## Calculated effective electron mass, band gap and formation energy for crystals of four elements

The table lists 7 crystals of four elements. For each, it gives the effective electron mass, band gap and formation energy. All values were calculated with PBEsol in the unnamed plane-wave code. PBEsol tends to underestimate band gaps. Measured values are usually larger.

```
crystal,structure,electron mass (mₑ),band gap (eV),formation energy (eV/atom)
Na2LiCuS2,P-6m2,0.141,0.6,-0.92
RbAgB2F8,Amm2,0.887,3.6,-2.63
Hf2NiPtGe2,P-4m2,0.583,0.4,-0.87
BaMgSO,Cmcm,0.492,2.4,-2.27
Ca2ZrHfO6,P4/mmm,0.502,3.4,-3.22
MgZnSi2O6,I222,0.487,4.0,-2.55
TiSnPb2O6,Pmm2,0.596,2.2,-1.91
```

MgZnSi2O6 has the largest band gap in the table, at 4.0 eV. Hf2NiPtGe2 has the smallest, at 0.4 eV. A higher formation energy mostly goes with a smaller band gap. The link is not strict.

An exception is MgZnSi2O6 compared with Ca2ZrHfO6. Its formation energy is higher: -2.55 eV/atom versus -3.22 eV/atom. Its band gap is larger: 4.0 eV versus 3.4 eV. The mean band gap is 3.0 eV for the 4 crystals that contain oxygen. It is 1.5 eV for the remaining ones.